For 9 crystals of space group P-3m1, the formation energy and effective electron mass were calculated with optB88-vdW using CP2K 2026.2. The results are given in the table below. The mean atomic mass column was determined from the composition alone and did not depend on the calculations.

| crystal | mean atomic mass (u) | formation energy (eV/atom) | electron mass (mₑ) |
|---|---|---|---|
| CdGe2Cl6 | 52 | -1.14 | 0.5 |
| PtSnS4 | 74 | -0.50 | 0.4 |
| HfSeS | 97 | -1.66 | 0.6 |
| Hf2CN4 | 61 | -1.43 | 1.0 |
| GaInS2 | 62 | -0.70 | 0.1 |
| SrCa2As2 | 64 | -1.26 | 0.7 |
| Ge3I4Br2 | 98 | -0.78 | 0.5 |
| CdGe2Br6 | 82 | -1.00 | 0.3 |
| Sc2Ge2Te5 | 97 | -0.73 | 0.6 |

The formation energy tended to be lower where the effective electron mass was larger, with some exceptions. For Sc2Ge2Te5 and CdGe2Cl6, the relation was reversed: Sc2Ge2Te5 had the larger effective electron mass (0.6 mₑ, compared with 0.5 mₑ), yet its formation energy (-0.73 eV/atom) was higher than that of CdGe2Cl6 (-1.14 eV/atom).